Table of maximum zone-centre phonon frequency without LO shift and Young's modulus for crystals of space group Cm

The table lists the maximum zone-centre phonon frequency without LO shift and Young's modulus of 11 crystals of space group Cm, as calculated with SevenNet-0+D3(BJ) in SevenNet. The mean atomic mass follows from the composition and is therefore not a calculated result.

```
crystal,"max. phonon at Γ, no LO shift (cm⁻¹)",mean atomic mass (u),Young's modulus (GPa)
W4Te3Se5,275,126.08,43.8
Ga8Te3Se3S2,282,77.60,32.5
La2SiGeO7,939,44.59,82.0
Sc2SiGeO7,1054,27.51,149.0
Y2SiGeO7,996,35.50,127.4
In3Se2S,268,89.08,35.3
PtSn2SeS5,303,74.64,48.6
Al2InAs2P,400,58.27,75.6
Ge4SN4O,835,39.46,112.2
Si3Ge3As2P4,454,47.99,41.2
Sb4Te5Se,169,120.40,33.5
```

Among the crystals listed, Sc2SiGeO7 has the highest Young's modulus, at 149.0 GPa, and Ga8Te3Se3S2 the lowest, at 32.5 GPa. In most cases, the Young's modulus is higher where the maximum zone-centre phonon frequency without LO shift is higher. The tendency is not followed by Ga8Te3Se3S2 and In3Se2S. Although the maximum zone-centre phonon frequency without LO shift of Ga8Te3Se3S2 is higher (282 cm⁻¹ against 268 cm⁻¹), its Young's modulus is lower than that of In3Se2S (32.5 GPa against 35.3 GPa). The mean Young's modulus is 117.7 GPa among the 4 crystals that contain oxygen and 44.4 GPa among the others.